## Crystals that contain niobium: mean nearest-neighbour distance and density

I ran r2SCAN calculations in VASP for 9 crystals that contain niobium, and the table collects the resulting mean nearest-neighbour distance and density. The mean atomic mass is not a result of the calculations. I read it off the formula.

```
crystal    structure  mean nearest-neighbour distance (Å)  density (g/cm³)  mean atomic mass (u)
Ta3NbC2           Pm                                2.190           13.133                109.96
NbW3C3           R3m                                2.151           14.069                 97.21
Ta5NbC6         C2/m                                2.223           13.256                 89.14
Ta2NbC3          P-6                                2.164           11.152                 81.81
Hf3Nb3CN5       P4mm                                2.197           10.861                 74.69
NbMoN2         P-3m1                                2.190            8.555                 54.22
Zr4Nb2CN5      P-3m1                                2.242            7.479                 52.73
ZrNbSi4         C2/m                                2.530            5.192                 49.41
ScNbO4        Cmc2_1                                1.936            4.402                 33.64
```

In this table I find no clear connection between the density and the mean nearest-neighbour distance. Of all the crystals in the table, ZrNbSi4 has the largest mean nearest-neighbour distance, 2.530 Å. The smallest mean nearest-neighbour distance, 1.936 Å, belongs to ScNbO4.